The table lists the maximum atomic spin moment and degree of spin polarisation near the Fermi level of 15 crystals of four elements, calculated with LDA in CP2K 2026.2. The structures had been relaxed beforehand with PBEsol. The mean atomic mass was not a calculated result but followed from the formula.

```
crystal             max. spin moment of an atom (μB)  mean atomic mass (u)  degree of spin polarisation (%)
MgMnGe2N4 (Cm)                                 4.507                 35.07                               47
Na2MnAgF6 (Fm-3m)                              3.982                 32.28                              100
K2MnAgF6 (Fm-3m)                               3.970                 35.50                              100
Rb2MnAgF6 (Fm-3m)                              3.947                 44.77                              100
Cs2MnAgF6 (Fm-3m)                              3.916                 54.26                              100
La2MnFeO6 (R-3)                                3.772                 48.46                              100
La2FeP2Se (P-6m2)                              3.423                 79.10                              100
La2MnNiS6 (Fm-3m)                              3.174                 58.38                               12
Mn2GaCo4Ge (R-3m)                              3.074                 61.00                               78
Mn2GaCo4Si (R-3m)                              3.023                 55.43                               86
Fe2SnPbO6 (Fm-3m)                              2.908                 53.36                                6
Fe2SnPbO6 (P4/mmm)                             2.848                 53.36                                4
Cr2Cu2AsP (P4mm)                               2.827                 56.16                                2
MnCo3Si3Pb (R3)                                1.935                 65.40                               63
V2SnPbO6 (Fm-3m)                               0.313                 52.38                               10
```

For the crystals that contain tin, 3 in all, the mean degree of spin polarisation near the Fermi level came to 7 %. The others averaged 74 %. A higher degree of spin polarisation near the Fermi level tended to go with a larger maximum atomic spin moment. One exception was La2FeP2Se: its degree of spin polarisation near the Fermi level was higher than that of MgMnGe2N4 (100 % against 47 %), yet its maximum atomic spin moment was smaller (3.423 μB against 4.507 μB). The tendency also failed for MnCo3Si3Pb and Fe2SnPbO6 (Fm-3m). Here MnCo3Si3Pb was the crystal with the higher degree of spin polarisation near the Fermi level, 63 % compared with 6 %, and still its maximum atomic spin moment was smaller than that of Fe2SnPbO6 (Fm-3m): 1.935 μB against 2.908 μB.